Band gap and transverse speed of sound across crystals that contain strontium

What the table holds is the band gap and transverse speed of sound of 13 crystals that contain strontium, and every value comes from a PBEsol calculation run in GPAW.

| crystal | structure | band gap (eV) | transverse speed of sound (km/s) |
|---|---|---|---|
| SrO | rock salt | 3.25 | 3.4 |
| SrB6 | Pm-3m | 0.00 | 5.7 |
| SrLi2GeS4 | I-42m | 1.96 | 2.8 |
| SrSi2 | P4_332 | 0.00 | 3.0 |
| Cs5Sr2Sb3 | I4/mmm | 0.38 | 1.4 |
| SrPd2O6 | P-31m | 0.00 | 2.5 |
| SrMg | CsCl type | 0.00 | 2.2 |
| SrFeO3 | cubic perovskite | 0.00 | 4.2 |
| Sr3SnO | Pm-3m | 0.00 | 2.8 |
| SrGa2 | P6/mmm | 0.00 | 2.6 |
| BaSrZrTiO6 | F-43m | 2.39 | 4.2 |
| SrCaW2O8 | I-4 | 4.25 | 2.3 |
| Sr2BiSbO6 | C2/m | 2.03 | 2.6 |

If we look down the transverse speed of sound column, SrB6 has the highest transverse speed of sound, 5.7 km/s, while Cs5Sr2Sb3 has the lowest transverse speed of sound, 1.4 km/s. Knowing the band gap of one of these crystals wouldn't let us guess its transverse speed of sound with any confidence.